**The calculated band gap and effective electron mass of a set of crystals of space group P3m1**

Using r2SCAN+D3(BJ) in VASP, we calculated the band gap and effective electron mass of 9 crystals of space group P3m1, and the results are collected in the table below. The figure for mean atomic mass is no product of the calculations: the formula fixes it.

```
crystal     band gap (eV)  electron mass (mₑ)  mean atomic mass (u)
In2SeS              1.031                0.16                    85
GaIn3Se2S2          1.143                0.15                    80
Sn3SeS5             1.162                0.42                    66
ZrHfSnS6            1.256                0.60                    65
ScInSe3             1.354                0.70                    79
GaInS2              1.486                0.20                    62
Al8Se5S3            1.525                0.54                    44
CuI                 2.144                0.24                    95
MgZnSe2             2.309                0.16                    62
```

Of all the crystals here, ScInSe3 has the largest effective electron mass, at 0.70 mₑ, and GaIn3Se2S2 the smallest effective electron mass, at 0.15 mₑ. Knowing the effective electron mass of a crystal in this table tells one little about its mean atomic mass.